## Results for point defects in crystals that contain antimony: maximum shift of a host atom, outward shift of the neighbours and defect formation energy

Calculations with MACE-MPA-0 in MACE provided the maximum shift of a host atom, outward shift of the neighbours and defect formation energy of 18 point defects in crystals that contain antimony, which are listed in the table below.

```
crystal,crystal structure,defect,max. shift of a host atom (Å),mean outward shift of neighbours (Å),defect formation energy (eV)
In5SbAs3P,Cm,"In vacancy (site 4 of 5), cell of 29 atoms",0.48,-0.308,1.6
In2SbP,R3m,"In vacancy (next to 1 P and 3 Sb), cell of 31 atoms",0.44,-0.374,1.3
GaAlSb2,C2/m,"Ga-on-Sb antisite, cell of 32 atoms",0.43,-0.119,0.0
InAlSb2,P-4m2,"In vacancy, cell of 31 atoms",0.34,-0.337,1.4
La2CdNiSb4,P-4m2,"Ni-on-Cd antisite, cell of 32 atoms",0.29,-0.081,-0.5
AuSb2,Pa-3,"Au vacancy, cell of 23 atoms",0.27,-0.220,1.5
GeSb2Te3Se,–,"Ge-on-Te antisite (next to 3 Ge and 3 Sb), sheet, cell of 28 atoms",0.25,-0.170,0.9
Bi2Sb2Te5Se,–,"Te vacancy (site 3 of 5), sheet, cell of 19 atoms",0.25,-0.089,1.5
Al2InSb3,P3m1,"Al vacancy (site 2 of 2), cell of 23 atoms",0.23,-0.224,1.5
ThSbSe,P4/nmm,"Sb vacancy, cell of 23 atoms",0.21,-0.064,0.9
SbAs,R3m,"As vacancy, cell of 31 atoms",0.20,-0.195,1.2
AlGa7Sb2P6,Pm,"Ga-on-Sb antisite (next to 2 Al and 2 Ga), cell of 32 atoms",0.18,-0.153,0.7
CdCuSb,half-Heusler,"Cd-on-Cu antisite, cell of 24 atoms",0.16,0.142,0.5
Al2SbAs,Cm,"As-on-Sb antisite (site 3 of 3), cell of 24 atoms",0.15,-0.139,-0.7
In6Sb5As,P-4m2,"As-on-Sb antisite (site 1 of 3), cell of 24 atoms",0.13,-0.128,-0.2
K2NbSbO6,Pmm2,"Sb vacancy, cell of 39 atoms",0.13,0.113,10.3
BiSb3Te3Se3,–,"Se-on-Te antisite (site 3 of 3), sheet, cell of 20 atoms",0.06,-0.018,-0.1
AlGaIn2Sb4,Pm,"Al-on-Ga antisite, cell of 32 atoms",0.01,-0.008,0.0
```

Of all entries, the Cd-on-Cu antisite in CdCuSb shows the largest outward shift of the neighbours and the In vacancy in In2SbP the smallest, with values of 0.142 Å and −0.374 Å. Crystals with a larger outward shift of the neighbours tend to have a smaller maximum shift of a host atom. The trend does not hold for the Ga-on-Sb antisite in GaAlSb2 and the Al vacancy in Al2InSb3. Although the outward shift of the neighbours of the Ga-on-Sb antisite in GaAlSb2 is larger, at −0.119 Å compared with −0.224 Å, its maximum shift of a host atom is larger: 0.43 Å against 0.23 Å. Likewise, the Ni-on-Cd antisite in La2CdNiSb4 has a larger outward shift of the neighbours than the As vacancy in SbAs (−0.081 Å versus −0.195 Å), while its maximum shift of a host atom is larger, at 0.29 Å against 0.20 Å. The 3 crystals that contain phosphorus have a mean outward shift of the neighbours of −0.278 Å, while the others average −0.102 Å. The defects are neutral, and their energies refer to atoms exchanged with the pure elements.